### Surface energy and mean nearest-neighbour distance of films with (110) faces that contain copper

For 10 films with (110) faces that contain copper, I computed the surface energy and mean nearest-neighbour distance with MACE at the MACE-MPA-0 level, and the results are collected in the following table.

```
crystal	crystal structure	film	surface energy (J/m²)	mean nearest-neighbour distance (Å)
Co2CuAg(110)	P4mm	3.8 Å	1.572	2.397
ZnCu3(110)	Pmmm	4.2 Å	1.015	2.554
AlCoCuW(110)	P4mm	5.9 Å	2.149	2.469
Al2Cu(110)	Immm	11.3 Å	0.598	2.642
AlCuS2(110)	I-42d	9.4 Å	0.509	2.245
Cu(110)	fcc	7.6 Å	1.508	2.495
Ti4CuAg(110)	P4/mmm	4.1 Å	1.526	2.622
AlCoCu(110)	half-Heusler	7.7 Å	0.564	2.373
Al2NiCu(110)	P4/mmm	6.1 Å	1.235	2.486
Ti2CuRu(110)	P4/mmm	4.3 Å	1.826	2.574
```

AlCoCuW(110) has the highest surface energy in the table, at 2.149 J/m², while AlCuS2(110) has the lowest, at 0.509 J/m². In this table, the mean nearest-neighbour distance and the surface energy show no clear relation to each other.